For 7 point defects in crystals that contain rubidium we compute the maximum shift of a host atom, defect formation energy and outward shift of the neighbours with MACE-MPA-0+D3(BJ), using MACE 0.3.16, and collect the results in the table below.

```
crystal      crystal structure                                                                        defect  max. shift of a host atom (Å)  defect formation energy (eV)  mean outward shift of neighbours (Å)
CsRbSnI6                 F-43m                                           Rb-on-Cs antisite, cell of 36 atoms                           0.02                         0.259                                 -0.02
RbNiCl3               P6_3/mmc                                                  Rb vacancy, cell of 29 atoms                           0.05                         4.106                                  0.04
Cs2Rb2BrCl3               Pmm2  Cl-on-Br antisite, +0.8% biaxial strain in the (100) plane, cell of 32 atoms                           0.07                        -0.271                                 -0.04
RbKIBr                  P4/mmm                                                   I vacancy, cell of 31 atoms                           0.07                         3.364                                  0.00
Rb2KTaO8                 I-42m                                                  Rb vacancy, cell of 23 atoms                           0.17                         3.849                                  0.02
RbKSn2O3                  R-3m                                                   O vacancy, cell of 27 atoms                           0.17                         4.077                                 -0.17
Rb2PtI6                  Fm-3m                                            I-on-Pt antisite, cell of 36 atoms                           0.38                         1.611                                  0.38
```

The maximum shift of a host atom spans a range from 0.02 Å for the Rb-on-Cs antisite in CsRbSnI6 to 0.38 Å for the I-on-Pt antisite in Rb2PtI6. In this table the outward shift of the neighbours and the maximum shift of a host atom show no clear relation.

The defect energies refer to neutral defects, with atoms exchanged against the pure elements.